For 10 crystals of the CsCl type I calculated the maximum atomic spin moments with PBE, running the calculations in Quantum ESPRESSO. The results are in the table that follows. The crystal structures used here had already been relaxed with PBEsol. The mean atomic mass is given by the formula and does not depend on the calculations.

| crystal | mean atomic mass (u) | max. spin moment of an atom (μB) |
|---|---|---|
| MnAu | 125.95 | 3.8 |
| FePt | 125.46 | 3.0 |
| MnPd | 80.68 | 3.8 |
| FeRh | 79.38 | 3.2 |
| MnRh | 78.92 | 3.4 |
| MnZn | 60.16 | 2.8 |
| FeCo | 57.39 | 2.8 |
| MnNi | 56.82 | 3.4 |
| CrNi | 55.34 | 0.0 |
| MnAl | 40.96 | 1.8 |

Crystals with a higher mean atomic mass mostly have a larger maximum atomic spin moment as well. FePt and MnRh go against this: with 125.46 u against 78.92 u, FePt has the higher mean atomic mass, while its maximum atomic spin moment (3.0 μB) is smaller than that of MnRh (3.4 μB). Comparing MnZn with MnNi gives another exception. With 60.16 u against 56.82 u, the mean atomic mass of MnZn is higher, whereas its maximum atomic spin moment is smaller: 2.8 μB against 3.4 μB.